## Table of electron affinity, ionisation energy and minimum direct gap for films that contain oxygen

The data cover 11 films that contain oxygen. For each one the table gives the electron affinity, ionisation energy and minimum direct gap. We calculated them with HSE06@PBE, using GPAW. The crystal structures were relaxed with PBEsol before these calculations.

```
crystal         crystal structure                     film  electron affinity (eV)  ionisation energy (eV)  minimum direct gap (eV)
ZnSb2O6(001)             P4_2/mnm                   18.7 Å                    6.10                    8.55                    2.447
HfSnO4(100)                  Cmmm                   10.2 Å                    5.69                    8.52                    2.919
GaInO3(11-20)                 R3c                   10.5 Å                    5.32                    8.31                    2.993
GeO2(0001)                 P3_121                    7.6 Å                    5.08                    9.63                    4.595
MgZn2CdO4(010)                 Cm                    6.7 Å                    4.12                    7.13                    3.018
SiGeN2O(100)                 P2_1                   19.2 Å                    3.32                    7.78                    4.566
CdPbO2(010)                P2_1/m                    8.0 Å                    2.88                    6.02                    3.283
YNbO4(010)                   C2/c                   10.9 Å                    2.87                    8.31                    5.489
YTaO4(010)                   P2/c                   10.8 Å                    2.77                    8.84                    6.168
Ba2SnO4(001)                    –  13 Å, Ba at the surface                    1.06                    5.01                    4.023
NaClO3(001)                P2_1/m                    6.2 Å                    0.95                    7.84                    7.185
```

As a rule of thumb, a larger electron affinity comes with a smaller minimum direct gap in this table. Some crystals do not follow it. Compare GeO2(0001) and CdPbO2(010). GeO2(0001) has the larger electron affinity, 5.08 eV against 2.88 eV. But its minimum direct gap is larger, 4.595 eV against 3.283 eV. CdPbO2(010) and YNbO4(010) have nearly the same electron affinity (2.88 eV and 2.87 eV). Their minimum direct gap differs clearly: 3.283 eV against 5.489 eV.